# Crystals of two elements: density and volume per atom

Calculations with MACE-MPA-0+D3(BJ) in MACE supply the density and volume per atom of 13 crystals of two elements, and these values make up the table below. The mean atomic mass in the table is not a result of the calculations. It follows directly from the chemical formula.

| crystal | structure | mean atomic mass (u) | density (g/cm³) | volume per atom (Å³) |
|---|---|---|---|---|
| Ge3N4 | I-43d | 39.13 | 5.6 | 11.6 |
| TeO3 | Pnma | 43.90 | 6.1 | 12.0 |
| Ge3N4 | P6_3/m | 39.13 | 5.2 | 12.5 |
| SiO2 | P4_32_12 | 20.03 | 2.4 | 14.0 |
| GeO2 | P4_12_12 | 34.88 | 3.9 | 14.9 |
| SiO2 | Fd-3m | 20.03 | 1.9 | 17.2 |
| Ga2S3 | Cc | 47.13 | 3.6 | 21.7 |
| SnO2 | P6_422 | 50.24 | 3.7 | 22.5 |
| GaSb | zinc blende | 95.74 | 5.5 | 28.7 |
| BaBr2 | Pnma | 99.05 | 4.9 | 33.7 |
| BiBr | C2/m | 144.44 | 6.7 | 35.6 |
| BiI | C2/m | 167.94 | 7.0 | 39.7 |
| HgI2 | P4_2/nmc | 151.46 | 6.2 | 40.5 |

The density is highest for BiI, which reaches 7.0 g/cm³, and lowest for SiO2 (Fd-3m), which has 1.9 g/cm³. A general tendency may be observed here: the higher the density, the higher, as a rule, the mean atomic mass. Consider, as a counterexample, TeO3 and BaBr2. The density is 6.1 g/cm³ for TeO3 and 4.9 g/cm³ for BaBr2, whereas the mean atomic mass is 43.90 u and 99.05 u, so the mean atomic mass of TeO3 is lower despite its higher density. The atoms of BaBr2 occupy 33.7 Å³ each, compared with 12.0 Å³ for those of TeO3. This difference in volume is what makes BaBr2 less dense than TeO3, even though its atoms are heavier on average. The mean density is 3.6 g/cm³ among the 5 crystals that contain oxygen and 5.6 g/cm³ among the rest.